The table lists 11 films that contain ruthenium with their surface energy, work function and mean nearest-neighbour distance. All values were calculated with r2SCAN in the unnamed plane-wave code.

```
crystal         crystal structure    film  surface energy (J/m²)  work function (eV)  mean nearest-neighbour distance (Å)
RuSn2(100)                 I4/mcm  15.9 Å                    1.2                4.39                                 2.71
TaNbRu2(110)               P4/mmm   8.6 Å                    2.6                4.69                                 2.64
Al2RhRu(110)               P4/mmm   6.3 Å                    2.4                4.74                                 2.55
Al2CuRu(110)               P4/mmm   8.6 Å                    1.8                4.81                                 2.53
Al2Ru(100)                   Fddd  10.6 Å                    2.6                4.61                                 2.50
IrRuSiGe(110)                P4mm  10.3 Å                    1.2                4.88                                 2.49
Al5Cu3Ru2(100)               C2/m  12.1 Å                    2.3                4.56                                 2.48
LuRu2Si2(100)              I4/mmm   8.3 Å                    2.4                4.54                                 2.48
RuSi(001)                   P2_13  11.7 Å                    2.3                4.59                                 2.39
RuO2(001)                  rutile  20.1 Å                    2.0                4.41                                 1.91
RuWO4(100)                   Cmmm   6.8 Å                    1.4                5.82                                 1.89
```

For these crystals, the mean nearest-neighbour distance and the surface energy do not seem to be related. Compare RuO2(001) with RuWO4(100). Their mean nearest-neighbour distance is close, 1.91 Å and 1.89 Å. But the surface energy is 2.0 J/m² for RuO2(001) and 1.4 J/m² for RuWO4(100).